Table of elastic constant C12 and formation energy for crystals with the spinel structure

Calculations with PET-OMAD-S in UPET 0.3.1 give the elastic constant C12 and formation energy for each of the 7 crystals with the spinel structure in the table.

| crystal | C12 (GPa) | formation energy (eV/atom) |
|---|---|---|
| CaY2Se4 | 45.70 | −1.88 |
| MgSc2S4 | 61.64 | −1.84 |
| Y2MgSe4 | 45.22 | −1.70 |
| Sc2ZnS4 | 60.73 | −1.64 |
| Lu2ZnS4 | 60.49 | −1.55 |
| Y2ZnSe4 | 44.15 | −1.50 |
| Zr2CuSe4 | 68.27 | −1.11 |

Of the crystals in the table, Zr2CuSe4 has the highest elastic constant C12 (68.27 GPa) and Y2ZnSe4 has the lowest elastic constant C12 (44.15 GPa). No clear connection between the formation energy and the elastic constant C12 can be read from this table. A mean elastic constant C12 of 45.02 GPa is found for the 3 crystals that contain yttrium, against 62.78 GPa for the remaining ones.